We report the effective hole mass and effective electron mass of 9 crystals that contain cadmium. The values were obtained from PBE+D3(BJ) calculations in CP2K. The crystal structures had been relaxed beforehand with a different method, PBEsol. The calculations say nothing about whether each of these crystals can be made. Several exist only on paper.

```
crystal      structure  hole mass (mₑ)  electron mass (mₑ)
ZnCdC2O6           R32            2.07               0.707
Mg3CdH8           Cmmm            0.64               0.366
Cd4SiSnO8          I-4            2.24               0.233
MgZn2Cd2O5          Cm            0.38               0.127
Zn2Cd4Se3S3         Pm            0.25               0.100
MgZn2CdTe4        P3m1            0.27               0.100
MgZnCd3O5           Cm            0.26               0.092
Mg2Cd2HgSe5        R3m            0.18               0.067
Zn3Cd2HgTe6       P3m1            0.15               0.049
```

In most cases, the crystals with the larger effective electron mass also have the larger effective hole mass. ZnCdC2O6 and Cd4SiSnO8 run against this tendency. ZnCdC2O6 has the larger effective electron mass of the two (0.707 mₑ against 0.233 mₑ), yet its effective hole mass is smaller (2.07 mₑ against 2.24 mₑ). Of all crystals listed, ZnCdC2O6 has the largest effective electron mass (0.707 mₑ), while Zn3Cd2HgTe6 has the smallest effective electron mass (0.049 mₑ).